## Formation energy and mean nearest-neighbour distance of crystals of two elements

For 13 crystals of two elements, we calculated formation energy and mean nearest-neighbour distance with vdW-DF-cx in SIESTA. The results are in the table. The column with mean atomic mass needs no calculation. The formula fixes it.

```
crystal  structure  formation energy (eV/atom)  mean nearest-neighbour distance (Å)  mean atomic mass (u)
CaCu5       P6/mmm                     -0.1033                               2.5472                 59.63
Al2In         Cmcm                      0.1414                               2.8836                 56.26
In5Sn          R32                      0.0034                               3.3248                115.47
SiO2        P6_422                     -2.7768                               1.6310                 20.03
VAl           Cmmm                     -0.2088                               2.6428                 38.96
NaSi     rock salt                      0.8696                               2.9361                 25.54
SnO           Pbcm                     -1.3641                               2.1888                 67.35
SiO2      I4_1/amd                     -2.6837                               1.7722                 20.03
Li3In2       P-3m1                     -0.1639                               2.7891                 50.09
Co3Ni       P4/mmm                      0.0056                               2.4487                 58.87
TaC          P-62m                     -0.2012                               2.1563                 96.48
PtO2        rutile                     -0.6906                               1.9799                 75.69
RuMo2       I4/mmm                      0.1171                               2.7125                 97.66
```

The formation energy is highest for NaSi, with 0.8696 eV/atom, and lowest for SiO2 (P6_422), with -2.7768 eV/atom. The formation energy and the mean nearest-neighbour distance mostly go together: a higher formation energy usually means a larger mean nearest-neighbour distance. Not all crystals follow this. Co3Ni has a higher formation energy than Li3In2, 0.0056 eV/atom against -0.1639 eV/atom. Its mean nearest-neighbour distance, 2.4487 Å, is still smaller than the 2.7891 Å of Li3In2. For the 4 crystals that contain oxygen, the formation energy averages -1.8788 eV/atom. The remaining crystals average 0.0511 eV/atom.